Set: 10 films that contain zirconium. Quantities: mean nearest-neighbour distance and surface energy. Source: MACE-MPA-0 calculations in MACE.

```
crystal        crystal structure    film  mean nearest-neighbour distance (Å)  surface energy (J/m²)
ZrGeSb(101)               P4/nmm  13.8 Å                                 2.82                   1.05
ZrNbZn2(010)                Amm2   4.7 Å                                 2.61                   1.52
ZrP2(010)                   Pnma   7.0 Å                                 2.47                   1.29
ZrSnS4(110)                 Imma   5.1 Å                                 2.42                   0.34
Zr2HfN3(001)              I4/mmm  13.7 Å                                 2.23                   1.38
ZrNb2CN2(001)             I4/mmm   6.7 Å                                 2.20                   0.87
ZrO2(100)               P4_2/nmc  10.9 Å                                 2.06                   0.81
ZrHfO4(100)                 Cmmm  10.2 Å                                 2.04                   0.96
ZrV2N3(10-10)              P-3m1   7.8 Å                                 1.98                   1.58
ZrTiN2O(010)                  Cc   5.4 Å                                 1.96                   1.28
```

The surface energy spans from 0.34 J/m² for ZrSnS4(110) to 1.58 J/m² for ZrV2N3(10-10). The mean nearest-neighbour distance and the surface energy show no clear relation in this table. Zr2HfN3(001) and ZrNb2CN2(001) have nearly the same mean nearest-neighbour distance, 2.23 Å and 2.20 Å. Their surface energy differs clearly: 1.38 J/m² against 0.87 J/m².